The following table holds calculated density, formation energy and c-axis product of resistivity and mean free path for 15 crystals of two elements. Quantum ESPRESSO was used with PBEsol for all of them.

```
crystal	density (g/cm³)	formation energy (eV/atom)	c-axis product of resistivity and mean free path (×10⁻¹⁶ Ω m²)
PdPt3 (P4/mmm)	19.3	-0.0176	4.3
ReB2 (P6_3/mmc)	12.8	-0.4632	6.2
TaMo3 (P4/mmm)	12.3	-0.1254	7.1
NiPd (P4/mmm)	10.8	0.0377	4.6
Ni3Pd (P4/mmm)	10.2	0.0410	6.5
FePd (WC type)	10.1	0.0322	12.4
NiCu2 (I4/mmm)	9.4	0.0171	8.4
TiMo2 (CdI2 type)	8.7	-0.1331	6.7
TiCu (P4/mmm)	6.8	-0.0669	7.1
MgAg (R-3m)	6.1	-0.1190	8.9
AlCu (P4/nmm)	5.7	-0.1456	13.8
Al3Ag (I4/mmm)	4.8	0.0075	7.3
Al2Ni (P-3m1)	4.6	-0.3005	8.9
Al3Ni (R-3m)	4.1	-0.2287	11.6
TiAl2 (P-3m1)	3.5	-0.1542	9.9
```

Crystals with a higher density mostly have a smaller c-axis product of resistivity and mean free path. An exception is FePd. Its density of 10.1 g/cm³ is higher than the 4.8 g/cm³ of Al3Ag. Its c-axis product of resistivity and mean free path of 12.4 ×10⁻¹⁶ Ω m² is larger than the 7.3 ×10⁻¹⁶ Ω m² of Al3Ag. Compare AlCu with TiAl2. The density is 5.7 g/cm³ for AlCu and 3.5 g/cm³ for TiAl2. AlCu thus has the higher density. Its c-axis product of resistivity and mean free path is nevertheless larger, with 13.8 ×10⁻¹⁶ Ω m² versus 9.9 ×10⁻¹⁶ Ω m². This is another exception. Take the 5 crystals that contain aluminium. Their c-axis products of resistivity and mean free path average 10.3 ×10⁻¹⁶ Ω m². The remaining crystals average 7.2 ×10⁻¹⁶ Ω m².